The table below gives the calculated mean nearest-neighbour distance and surface energy of 11 films with (100) faces, obtained with MACE-MPA-0 in MACE 0.3.16.

| crystal | crystal structure | film | mean nearest-neighbour distance (Å) | surface energy (J/m²) |
|---|---|---|---|---|
| BaAl4(100) | I4/mmm | 11.3 Å | 2.8479 | 0.73 |
| TaW(100) | C2/m | 6.4 Å | 2.7073 | 3.42 |
| Zr4CoAu(100) | I422 | 10.0 Å | 2.6597 | 1.56 |
| Ni2Au(100) | C2/m | 13.1 Å | 2.5395 | 0.95 |
| Al5Co2(100) | C2/m | 8.4 Å | 2.5332 | 1.42 |
| LiFeAs(100) | P4/nmm | 7.5 Å | 2.4418 | 1.03 |
| FeCoNi(100) | I4mm | 3.7 Å | 2.3828 | 2.43 |
| Ga5As3P2(100) | Imm2 | 7.9 Å | 2.3828 | 0.61 |
| SnO2(100) | Pbcn | 4.8 Å | 2.0083 | 1.43 |
| TiO2(100) | P4_2/mnm | 13.9 Å | 1.8794 | 0.57 |
| MnCrB8(100) | C2/m | 10.8 Å | 1.7658 | 3.55 |

At the top end, BaAl4(100) reaches a mean nearest-neighbour distance of 2.8479 Å, and at the bottom end MnCrB8(100) has 1.7658 Å. Across these crystals, the surface energy shows no clear trend with the mean nearest-neighbour distance.